### Calculated electron affinity, minimum direct gap and ionisation energy for films with (11-20) faces that contain oxygen

The table below lists the electron affinity, minimum direct gap and ionisation energy of 8 films with (11-20) faces that contain oxygen, calculated with HSE06 in the unnamed plane-wave code. The crystal structures had been relaxed with r2SCAN before these calculations were carried out.

| crystal | crystal structure | film | electron affinity (eV) | minimum direct gap (eV) | ionisation energy (eV) |
|---|---|---|---|---|---|
| LiNbO2(11-20) | P6_3/mmc | 4.3 Å | 2.597 | 0.69 | 3.23 |
| NaCoO2(11-20) | R-3m | 7.2 Å | 2.454 | 2.42 | 4.74 |
| ScInCu2O4(11-20) | P-3m1 | 8.1 Å | 3.189 | 1.76 | 4.91 |
| ScGaCu2O4(11-20) | P-3m1 | 4.6 Å | 2.802 | 2.24 | 4.94 |
| LaYO3(11-20) | P-3m1 | 3.8 Å | 1.243 | 3.95 | 5.09 |
| CaRu2O6(11-20) | P-31m | 5.2 Å | 4.604 | 0.73 | 5.33 |
| LaAlO3(11-20) | R-3c | 10.7 Å | 1.964 | 5.20 | 7.16 |
| WO3(11-20) | P6/mmm | 12.4 Å | 6.191 | 2.23 | 8.05 |

- The largest minimum direct gap here is that of LaAlO3(11-20), 5.20 eV, and the smallest is found for LiNbO2(11-20), 0.69 eV.
- As the minimum direct gap becomes larger, the electron affinity mostly becomes smaller, with some exceptions.
- WO3(11-20) and LiNbO2(11-20) go against this tendency. The minimum direct gap is larger for WO3(11-20) (2.23 eV) than for LiNbO2(11-20) (0.69 eV), whereas the electron affinity of WO3(11-20), 6.191 eV, is larger than that of LiNbO2(11-20), 2.597 eV.
- With a minimum direct gap of 2.24 eV, ScGaCu2O4(11-20) is very close to WO3(11-20) (2.23 eV), but the electron affinity differs markedly between the two (2.802 eV against 6.191 eV).